The following table contains calculated density, formation energy and volume per atom for 10 crystals of space group P-1. All calculations used MACE-MPA-0 and were run in MACE.

| crystal | density (g/cm³) | formation energy (eV/atom) | volume per atom (Å³) |
|---|---|---|---|
| CoCuP4 | 4.70 | -0.2062 | 14.5 |
| Pb8Te6SeS | 7.81 | -0.4529 | 33.7 |
| Y2Sc4As3Te3 | 5.48 | -1.3785 | 24.4 |
| K4SnO4 | 2.95 | -1.6520 | 21.2 |
| Na4SnO4 | 3.25 | -1.6861 | 15.6 |
| KBaNaSnO4 | 4.55 | -1.8883 | 17.4 |
| Cs2Na2SiO4 | 3.85 | -2.1149 | 19.4 |
| NbAsO4 | 4.46 | -2.1416 | 14.4 |
| Ca2MgP2H4O10 | 2.83 | -2.4258 | 10.2 |
| ScTaO4 | 7.08 | -3.3418 | 11.3 |

CoCuP4 shows the highest formation energy of all entries, -0.2062 eV/atom. At the other end of the range lies ScTaO4, with -3.3418 eV/atom. On the whole, the volume per atom tends to be larger where the formation energy is higher.

CoCuP4 and K4SnO4 depart from this trend: CoCuP4 has the higher formation energy (-0.2062 eV/atom against -1.6520 eV/atom), yet its volume per atom is smaller (14.5 Å³ against 21.2 Å³). Taking the 7 entries that contain oxygen separately, we obtain a mean formation energy of -2.1786 eV/atom, against -0.6792 eV/atom for the rest of the table.